Gathered in the table are 8 films that contain aluminium, together with their ionisation energy, minimum direct gap and mean nearest-neighbour distance as calculated with GPAW using PBE.

| crystal | crystal structure | film | ionisation energy (eV) | minimum direct gap (eV) | mean nearest-neighbour distance (Å) |
|---|---|---|---|---|---|
| AlGa3Bi2As2(010) | Cm | 8.6 Å | 4.6 | 0.76 | 2.56 |
| GaAlAs2(100) | P-4m2 | 18.3 Å | 5.1 | 1.14 | 2.48 |
| AlInO3(100) | C2/m | 12.8 Å | 6.6 | 2.47 | 1.87 |
| ScAlN2(110) | P4/mmm | 4.3 Å | 3.5 | 1.03 | 2.06 |
| GaAlSb2(11-20) | R3m | 4.4 Å | 5.0 | 1.38 | 2.64 |
| AlN(110) | rock salt | 12.9 Å | 4.6 | 1.16 | 1.99 |
| AlIn2As3(11-20) | P3m1 | 4.3 Å | 5.3 | 1.77 | 2.53 |
| AlGaInAs3(100) | Imm2 | 4.2 Å | 5.2 | 1.43 | 2.47 |

The data suggest that the ionisation energy is generally higher in crystals whose minimum direct gap is larger. A counterexample is provided by ScAlN2(110), whose minimum direct gap is larger than that of AlGa3Bi2As2(010) (1.03 eV against 0.76 eV) while its ionisation energy is lower (3.5 eV against 4.6 eV).